## Selected crystals that contain aluminium: calculated density of states near the Fermi level, volume per atom and density

This table contains calculated density of states near the Fermi level, volume per atom and density for 8 crystals that contain aluminium. Method: PBEsol. Code: Quantum ESPRESSO.

| crystal | structure | DOS within 0.2 eV of the Fermi level (states/eV per atom) | volume per atom (Å³) | density (g/cm³) |
|---|---|---|---|---|
| AlCoCuW | P4mm | 0.6 | 12.507 | 11.06 |
| AlNi6Au | P4/mmm | 1.2 | 11.473 | 10.42 |
| Al3PtRu2 | P4/mmm | 0.5 | 13.444 | 9.84 |
| Al4CuRh5 | P4/mmm | 0.3 | 13.010 | 8.76 |
| AlCo2Mo | Cmmm | 0.8 | 12.093 | 8.27 |
| AlCu | C2/m | 0.2 | 13.553 | 5.55 |
| Al2Cu | P2_1/m | 0.3 | 14.178 | 4.59 |
| Al3SbAs4 | P-43m | 0.3 | 25.073 | 4.16 |

A higher density mostly goes with a smaller volume per atom in these crystals. An exception is Al3PtRu2: its density is higher than that of AlCo2Mo (9.84 g/cm³ against 8.27 g/cm³), yet its volume per atom is larger (13.444 Å³ against 12.093 Å³). The higher density of Al3PtRu2 compared with AlCo2Mo, in spite of a larger volume per atom, is due to heavier atoms. The mean atomic mass is 80 u in Al3PtRu2 and 60 u in AlCo2Mo. AlCoCuW has the highest density in the table, 11.06 g/cm³. The lowest is that of Al3SbAs4, 4.16 g/cm³.